The following table holds calculated elastic constant C13, Debye temperature, lattice parameter a and minimum optical phonon frequency for 10 crystals of space group P31m that contain tellurium. We run all calculations with Stillinger-Weber in LAMMPS.

\begin{tabular}{lrrrr}
\hline
crystal & C13 (GPa) & elastic Debye temperature (K) & a (Å) & min. optical phonon at Γ (cm⁻¹) \\
\hline
Cd6TeS5 & 30.0 & 297.9 & 7.2763 & 85 \\
Zn6Te3SeS2 & 55.3 & 299.9 & 7.1265 & 81 \\
Zn3Cd3TeSe3S2 & 38.3 & 286.6 & 7.1794 & 80 \\
Zn6Te5S & 45.3 & 238.7 & 7.3318 & 66 \\
Zn3Hg3TeSe2S3 & 46.7 & 234.4 & 7.1543 & 65 \\
Zn6Te5Se & 40.4 & 226.8 & 7.3794 & 63 \\
Hg6TeS5 & 45.4 & 188.7 & 7.2906 & 51 \\
Hg6Te3SeS2 & 36.9 & 153.2 & 7.5598 & 44 \\
ZnHg5Te6 & 31.6 & 147.1 & 7.8380 & 40 \\
CdHg5Te6 & 30.0 & 145.6 & 7.9156 & 40 \\
\hline
\end{tabular}

At the top of the range for Debye temperature stands Zn6Te3SeS2 with 299.9 K. At the bottom stands CdHg5Te6 with 145.6 K. In most cases, a higher Debye temperature goes together with a higher minimum optical phonon frequency.

The tendency does not hold for Zn6Te3SeS2 and Cd6TeS5. With 299.9 K against 297.9 K, Zn6Te3SeS2 has the higher Debye temperature, yet its minimum optical phonon frequency (81 cm⁻¹) is lower than that of Cd6TeS5 (85 cm⁻¹). The 5 crystals that contain mercury have a mean Debye temperature of 173.8 K, the others one of 270.0 K.